We calculated the minimum direct gap and electron affinity of 7 single layers with RPBE in VASP 6.6.1. The table gives the values.

```
crystal   minimum direct gap (eV)  electron affinity (eV)
WTe2                         0.99                    3.60
BiSb3Te6                     1.02                    4.38
WS2                          1.75                    3.86
CdBr2                        3.21                    4.14
PbBr2                        3.28                    4.18
CaCdCl4                      4.06                    4.04
CaBr2                        5.33                    2.39
```

In this set, the electron affinity was largest for BiSb3Te6, with 4.38 eV, and smallest for CaBr2, with 2.39 eV. No clear connection between the minimum direct gap and the electron affinity was found in this set.